The table below lists the lattice parameter c, density of states near the Fermi level and volume per atom of 10 crystals of space group Cmmm that contain oxygen, all calculated with PBE in CP2K 2026.2.

```
crystal,c (Å),DOS within 0.2 eV of the Fermi level (states/eV per atom),volume per atom (Å³)
VMnO4,2.88,0.33,9.79
RhIrO4,3.15,0.53,10.80
WMoO4,2.73,0.32,11.19
TaWO4,2.78,0.45,11.47
V2GeO,2.64,0.76,12.80
BiVO4,3.15,0.10,13.32
Ti2SiO,2.80,0.38,14.18
Ti2SnO,2.97,0.43,16.21
InSbSe2O2,3.59,0.46,20.62
InSbTe2O2,3.26,0.31,23.89
```

Of all the crystals in the table, V2GeO has the highest density of states near the Fermi level, 0.76 states/eV per atom, and BiVO4 the lowest, 0.10 states/eV per atom. No clear connection between the density of states near the Fermi level and the lattice parameter c can be read from these values.